Computed mean nearest-neighbour distance and work function of selected single layers

This table lists the mean nearest-neighbour distance and work function of 7 single layers, calculated with LDA in SIESTA.

```
crystal   mean nearest-neighbour distance (Å)  work function (eV)
FeBi2Se4                               2.7433                 5.1
CuSe                                   2.4362                 5.8
Zn3FeBr8                               2.5638                 5.1
CuBr2                                  2.5239                 6.3
RuO2                                   1.9731                 6.5
PtTe                                   2.6138                 4.8
TaMoSe3S                               2.4685                 5.8
```

- Values of the mean nearest-neighbour distance lie between 1.9731 Å, for RuO2, and 2.7433 Å, for FeBi2Se4.
- In general, a larger work function is accompanied by a smaller mean nearest-neighbour distance, with some exceptions.
- CuBr2 and CuSe run against the tendency: with a work function of 6.3 eV against 5.8 eV, CuBr2 has the larger work function, whereas its mean nearest-neighbour distance, 2.5239 Å against 2.4362 Å, is larger.